# Screening results: gap between filled and empty levels and defect formation energy for point defects in crystals that contain antimony

Here are 8 point defects in crystals that contain antimony with their gap between filled and empty levels and defect formation energy. Every value was computed with PBE, and the runs were done in CP2K.

```
crystal     crystal structure                                                       defect  gap between filled and empty levels (eV)  defect formation energy (eV)
AlInSbAs                 Pmm2                          In-on-Al antisite, cell of 32 atoms                                     0.029                           0.3
In2SbAs                 P-4m2                                 As vacancy, cell of 31 atoms                                     0.000                           2.4
Ga3Sb2P                  P3m1             P-on-Ga antisite (site 1 of 6), cell of 36 atoms                                     0.000                           1.6
AlIn3SbP3                Amm2                          In-on-Sb antisite, cell of 32 atoms                                     0.000                           2.0
LiTi2SbS6                  R3                             S interstitial, cell of 31 atoms                                     0.298                           1.0
InSb              zinc blende                                 In vacancy, cell of 31 atoms                                     0.000                           2.4
Na2NbSbO6                  R3                          Sb-on-Nb antisite, cell of 40 atoms                                     2.710                           5.0
InBi2SbTe6                  –  Te vacancy (next to 2 Bi and 1 In), sheet, cell of 19 atoms                                     0.134                           1.2
```

The 5 crystals that contain indium have a mean gap between filled and empty levels of 0.033 eV, compared with 1.003 eV for the rest. We see no clear connection between the defect formation energy and the gap between filled and empty levels across these crystals. We consider neutral defects only, with energies given for atoms exchanged with the pure elements.